Here are 19 point defects in crystals that contain zirconium, each with its change in volume per atom and distance to the site's neighbours as calculated using LDA in Quantum ESPRESSO.

```json
[
  {"crystal": "ZrHf5N6", "crystal structure": "P-6m2", "defect": "16.7% B", "change in volume (%)": 3.2, "mean distance to neighbours (Å)": 2.3048},
  {"crystal": "ZrSnS4", "crystal structure": "P2/m", "defect": "25% P", "change in volume (%)": -4.0, "mean distance to neighbours (Å)": 2.6322},
  {"crystal": "ZrHf2Ti2N5", "crystal structure": "I4/mmm", "defect": "20% O", "change in volume (%)": -0.2, "mean distance to neighbours (Å)": 2.2184},
  {"crystal": "ZrGeO4", "crystal structure": "F222", "defect": "25% P, +1.5% biaxial strain in the (110) plane", "change in volume (%)": 9.7, "mean distance to neighbours (Å)": 2.5942},
  {"crystal": "Zr2SiGeO8", "crystal structure": "I-4", "defect": "Hf-doped, cell of 24 atoms", "change in volume (%)": -0.4, "mean distance to neighbours (Å)": 2.1734},
  {"crystal": "ZrSe2", "crystal structure": "CdI2 type", "defect": "25% Sb", "change in volume (%)": -0.5, "mean distance to neighbours (Å)": 2.9848},
  {"crystal": "ZrHfCN", "crystal structure": "R3m", "defect": "P-doped, cell of 28 atoms", "change in volume (%)": 3.0, "mean distance to neighbours (Å)": 2.4339},
  {"crystal": "ZrHfAl", "crystal structure": "Ima2", "defect": "25% W", "change in volume (%)": -4.0, "mean distance to neighbours (Å)": 3.1372},
  {"crystal": "ZrHf3N4", "crystal structure": "Pm-3m", "defect": "25% C", "change in volume (%)": 1.9, "mean distance to neighbours (Å)": 2.2548},
  {"crystal": "ZrHf3O8", "crystal structure": "Pmm2", "defect": "V-doped, cell of 24 atoms", "change in volume (%)": 0.2, "mean distance to neighbours (Å)": 2.2116},
  {"crystal": "ZrTiPb2S2O4", "crystal structure": "I4mm", "defect": "N-doped, cell of 30 atoms", "change in volume (%)": -5.5, "mean distance to neighbours (Å)": 2.0360},
  {"crystal": "ZrTi3O8", "crystal structure": "Pm", "defect": "6.25% F", "change in volume (%)": 0.8, "mean distance to neighbours (Å)": 1.9285},
  {"crystal": "BaZrO3", "crystal structure": "cubic perovskite", "defect": "14.3% Nb", "change in volume (%)": -1.1, "mean distance to neighbours (Å)": 2.0069},
  {"crystal": "Zr2Ni", "crystal structure": "I4/mcm", "defect": "25% Cu, +1.2% biaxial strain in the (001) plane", "change in volume (%)": 0.1, "mean distance to neighbours (Å)": 2.6959},
  {"crystal": "ZrO2", "crystal structure": "P4_2/nmc", "defect": "P-doped, cell of 24 atoms", "change in volume (%)": 7.6, "mean distance to neighbours (Å)": 2.6370},
  {"crystal": "ZrTiN2", "crystal structure": "R-3m", "defect": "25% Pb", "change in volume (%)": 5.3, "mean distance to neighbours (Å)": 2.3916},
  {"crystal": "Zr2SeS3", "crystal structure": "P3m1", "defect": "16.7% As", "change in volume (%)": -0.5, "mean distance to neighbours (Å)": 2.7163},
  {"crystal": "ZrTiS4", "crystal structure": "P-3m1", "defect": "25% As, +1% biaxial strain in the (0001) plane", "change in volume (%)": 0.1, "mean distance to neighbours (Å)": 2.6008},
  {"crystal": "Zr", "crystal structure": "P6/mmm", "defect": "11.1% Ti", "change in volume (%)": -2.6, "mean distance to neighbours (Å)": 3.0405}
]
```

ZrHfAl with 25% W has the largest distance to the site's neighbours in the table, 3.1372 Å, and ZrTi3O8 with 6.25% F the smallest distance to the site's neighbours, 1.9285 Å. As far as this table goes, the distance to the site's neighbours and the change in volume per atom seem to be unrelated.